Table of distance to the site's neighbours, gap between filled and empty levels and change in volume per atom for point defects in crystals that contain oxygen

Below are the distance to the site's neighbours, gap between filled and empty levels and change in volume per atom for 11 point defects in crystals that contain oxygen. All values come from r2SCAN+rVV10 calculations that I ran in the unnamed code.

| crystal | crystal structure | defect | mean distance to neighbours (Å) | gap between filled and empty levels (eV) | change in volume (%) |
|---|---|---|---|---|---|
| SrBi2O4 | C2/m | 6.25% S | 2.466 | 2.9 | 8.76 |
| YVO4 | I4_1/a | Se-doped, cell of 24 atoms | 2.267 | 1.5 | 6.20 |
| Sc2O3 | C2/m | La-doped, cell of 30 atoms | 2.376 | 4.1 | 4.32 |
| YGaO3 | Pnma | Cd-doped, cell of 40 atoms | 2.159 | 0.1 | 2.67 |
| InAgO2 | R-3m | Pb-doped, cell of 28 atoms | 2.262 | 0.0 | 2.42 |
| BiFeO3 | R3c | In-doped, cell of 40 atoms | 2.142 | 1.8 | 2.25 |
| SrSc2O4 | Cmcm | Pb-doped, cell of 42 atoms | 2.324 | 0.3 | 2.19 |
| GeNi2O4 | spinel | P-doped, cell of 56 atoms | 2.133 | 0.0 | 2.18 |
| LaAlO3 | R-3c | Co-doped, cell of 40 atoms | 1.964 | 0.9 | 1.19 |
| LiNbO3 | R3c | Al-doped, cell of 40 atoms | 1.922 | 0.0 | -0.25 |
| Bi2SeO2 | I4/mmm | Al-doped, cell of 25 atoms | 1.824 | 1.1 | -1.31 |

Of all entries, SrBi2O4 with 6.25% S shows the largest distance to the site's neighbours (2.466 Å), while Al-doped Bi2SeO2 shows the smallest distance to the site's neighbours (1.824 Å). Change in volume per atom and distance to the site's neighbours broadly move together. Most crystals with a larger change in volume per atom also have a larger distance to the site's neighbours. One exception is Cd-doped YGaO3: its change in volume per atom is larger than that of Pb-doped SrSc2O4 (2.67 % against 2.19 %), yet its distance to the site's neighbours is smaller (2.159 Å against 2.324 Å).